## Table of defect formation energy and outward shift of the neighbours for point defects in crystals that contain rhodium

The following table holds calculated values of the defect formation energy and outward shift of the neighbours for 10 point defects in crystals that contain rhodium. The calculations were done with SevenNet-0 in SevenNet.

```
crystal   crystal structure                                                       defect  defect formation energy (eV)  mean outward shift of neighbours (Å)
ThGaRh                P-62m  Th-on-Rh antisite (next to 3 Ga and 6 Th), cell of 27 atoms                         3.525                                  0.12
RhO2               P4_2/mnm                                 Rh vacancy, cell of 23 atoms                         2.359                                  0.10
Al3NiRh2              P-3m1                   Al vacancy (8-fold site), cell of 35 atoms                         2.092                                  0.02
Y2ZnRh               P4/mmm                           Y-on-Zn antisite, cell of 32 atoms                         1.477                                  0.13
CuRh2S4              spinel                                  S vacancy, cell of 27 atoms                         0.771                                  0.27
Al4CuRh                I422                          Al-on-Cu antisite, cell of 24 atoms                         0.386                                  0.04
CuRh2Se4             spinel                                 Cu vacancy, cell of 27 atoms                         0.336                                  0.04
RhRu                   R-3m                          Rh-on-Ru antisite, cell of 32 atoms                         0.117                                  0.00
CoRh                   R-3m                          Co-on-Rh antisite, cell of 32 atoms                        -0.335                                 -0.03
RhRu3                 P-6m2          Rh-on-Ru antisite (next to 12 Ru), cell of 36 atoms                        -0.443                                 -0.01
```

The defect formation energy is highest for the Th-on-Rh antisite in ThGaRh (3.525 eV) and lowest for the Rh-on-Ru antisite in RhRu3 (-0.443 eV). A tendency can be seen for the outward shift of the neighbours to be larger where the defect formation energy is higher. Against this tendency, the Rh vacancy in RhO2 has a higher defect formation energy than the S vacancy in CuRh2S4 (2.359 eV against 0.771 eV) and still a smaller outward shift of the neighbours (0.10 Å against 0.27 Å).

All defects are neutral, and the energies given are for atoms exchanged with the pure elements.